Computed maximum atomic spin moment and degree of spin polarisation near the Fermi level across crystals that contain selenium

Calculated values of maximum atomic spin moment and degree of spin polarisation near the Fermi level are given for 7 crystals that contain selenium. The calculations used LDA in PySCF. The crystal structures had been relaxed beforehand with rev-vdW-DF2. The mean atomic mass column follows directly from each formula and was not calculated. Such calculations cannot confirm that all of these crystals can be made. Some have so far existed only on paper.

```
crystal           mean atomic mass (u)  max. spin moment of an atom (μB)  degree of spin polarisation (%)
VReSe4 (P-6m2)                      92                             0.476                              6.3
Zn2CrSe4 (P-42m)                    71                             2.286                            100.0
ReSnSe2S2 (P3m1)                    88                             0.817                             42.9
MnFeSe2 (P-4m2)                     67                             2.197                             12.6
FeNiSe2 (P-4m2)                     68                             1.690                             50.2
FeWSeS3 (P3m1)                      69                             1.674                             47.5
HfVSnSe6 (P3m1)                     91                             1.563                             64.7
```

The largest maximum atomic spin moment belongs to Zn2CrSe4 and the smallest maximum atomic spin moment to VReSe4. As a tendency, a larger maximum atomic spin moment goes with a lower mean atomic mass. For Zn2CrSe4 and FeNiSe2 the order is different: Zn2CrSe4 has the larger maximum atomic spin moment (2.286 μB versus 1.690 μB), while its mean atomic mass (71 u) is higher than that of FeNiSe2 (68 u). The 3 crystals that contain iron have a mean maximum atomic spin moment of 1.854 μB, against 1.285 μB for the others.